Crystals that contain hafnium: maximum zone-centre phonon frequency without LO shift and elastic constant C12

The maximum zone-centre phonon frequency without LO shift and elastic constant C12 of 14 crystals that contain hafnium fill the table below. None of these numbers is measured. MACE 0.3.16 computes them all with MACE-MPA-0.

| crystal | structure | max. phonon at Γ, no LO shift (cm⁻¹) | C12 (GPa) |
|---|---|---|---|
| HfMo2CN2 | P-3m1 | 475 | 206.46 |
| ZrHfSn2O8 | P-4m2 | 632 | 98.61 |
| MgHfCu2O4 | P-3m1 | 729 | 85.02 |
| ZrHfSn2O6 | R3m | 735 | 108.05 |
| Hf3C2N | I4/mmm | 606 | 174.89 |
| HfVC | P3m1 | 472 | 75.77 |
| SrHfAl2O6 | P4/mmm | 827 | 146.03 |
| Ba2HfRuO6 | Fm-3m | 729 | 105.00 |
| HfAg2WS6 | R3 | 409 | 86.62 |
| HfNb2O6 | P-3m1 | 536 | 202.24 |
| HfSi5N8 | I-4 | 916 | 323.58 |
| Hf3P2S3 | P-62m | 366 | 92.72 |
| HfOs | CsCl type | 138 | 160.49 |
| HfTiCd2O6 | R3 | 680 | 116.66 |

- No crystal here has an elastic constant C12 above that of HfSi5N8, 323.58 GPa, and none falls below that of HfVC, 75.77 GPa.
- Knowing the maximum zone-centre phonon frequency without LO shift of a crystal here tells us little about its elastic constant C12.
- Split the table in two: 3 crystals contain nitrogen and average an elastic constant C12 of 234.98 GPa, and the remaining ones average 116.11 GPa.